Crystals of space group I-42d compared by maximum zone-centre phonon frequency without LO shift and static permittivity

Calculated with PBEsol in VASP 6.6.1, the maximum zone-centre phonon frequency without LO shift and static permittivity of 16 crystals of space group I-42d are collected in the table below.

| crystal | max. phonon at Γ, no LO shift (cm⁻¹) | static relative permittivity |
|---|---|---|
| KGaSe2 | 252.7 | 11.09 |
| Hf2GeN4 | 784.5 | 30.24 |
| TiZnN2 | 758.1 | 15.21 |
| InAlN2 | 695.7 | 10.80 |
| MgZnO2 | 545.7 | 7.38 |
| SiSe2 | 442.9 | 9.17 |
| Al2CS | 762.3 | 10.75 |
| Ge2SiN4 | 892.6 | 11.05 |
| Mg2TiO4 | 767.3 | 8.62 |
| AgPN2 | 1061.6 | 11.50 |
| MgSiN2 | 866.1 | 8.95 |
| MgCdS2 | 349.4 | 7.93 |
| NaAlTe2 | 331.3 | 9.15 |
| ZnCN2 | 2116.1 | 6.82 |
| MgCN2 | 2128.2 | 5.80 |
| Ga2SiS | 402.7 | 15.79 |

- The highest maximum zone-centre phonon frequency without LO shift in the table belongs to MgCN2 (2128.2 cm⁻¹), the lowest to KGaSe2 (252.7 cm⁻¹).
- There is no evident trend linking static permittivity to maximum zone-centre phonon frequency without LO shift in the data below.
- The 3 crystals that contain carbon have a mean maximum zone-centre phonon frequency without LO shift of 1668.9 cm⁻¹. The others average 627.0 cm⁻¹.